### Maximum shift of a host atom, outward shift of the neighbours and defect formation energy across a set of hafnium vacancies

For 11 hafnium vacancies, the table gives the maximum shift of a host atom, outward shift of the neighbours and defect formation energy obtained from PET-MAD-S 1.6 calculations in UPET.

```
crystal    crystal structure                                      defect  max. shift of a host atom (Å)  mean outward shift of neighbours (Å)  defect formation energy (eV)
ZrHfC2                P4/mmm                Hf vacancy, cell of 31 atoms                          0.115                                  0.11                          9.17
MgHf                    R-3m                Hf vacancy, cell of 31 atoms                          0.053                                  0.01                          1.72
ZrHfGe2S2               P4mm                Hf vacancy, cell of 23 atoms                          0.100                                  0.01                          3.48
Hf6AlSiC4              P-6m2  Hf vacancy (site 1 of 3), cell of 35 atoms                          0.819                                  0.14                          4.71
HfCu2P2                P-3m1                Hf vacancy, cell of 29 atoms                          0.051                                  0.00                          3.61
ZrHf                    R-3m                Hf vacancy, cell of 31 atoms                          0.022                                  0.01                          2.23
HfTi3N4                 Pmmm                Hf vacancy, cell of 31 atoms                          0.107                                  0.02                          3.06
HfRh3             Cu3Au type                Hf vacancy, cell of 31 atoms                          0.059                                 -0.06                          2.82
ZrHfCN                P4/mmm                Hf vacancy, cell of 31 atoms                          0.115                                  0.11                          4.22
Hf2TaC3                P-3m1                Hf vacancy, cell of 23 atoms                          0.090                                  0.05                          7.73
Hf2Ta3C5                Immm                Hf vacancy, cell of 29 atoms                          0.135                                  0.04                          6.42
```

The maximum shift of a host atom and the outward shift of the neighbours tend to rise together: crystals with a larger maximum shift of a host atom mostly show a larger outward shift of the neighbours. The tendency does not hold for the Hf vacancy in HfRh3 and the Hf vacancy in ZrHf. Of the two, the Hf vacancy in HfRh3 has the larger maximum shift of a host atom (0.059 Å against 0.022 Å), while its outward shift of the neighbours is smaller: -0.06 Å against 0.01 Å. Likewise, the Hf vacancy in HfTi3N4 has a larger maximum shift of a host atom than the Hf vacancy in Hf2TaC3 (0.107 Å and 0.090 Å, respectively), but the outward shift of the neighbours of the Hf vacancy in HfTi3N4 is smaller, at 0.02 Å against 0.05 Å. Averaged over the 5 crystals that contain carbon, the outward shift of the neighbours comes to 0.09 Å. For the others the mean is 0.00 Å. Among these crystals, the Hf vacancy in Hf6AlSiC4 has the largest outward shift of the neighbours, at 0.14 Å, while the Hf vacancy in HfRh3 has the smallest, at -0.06 Å. For the defects, which are neutral, the energies assume that atoms are exchanged with the pure elements.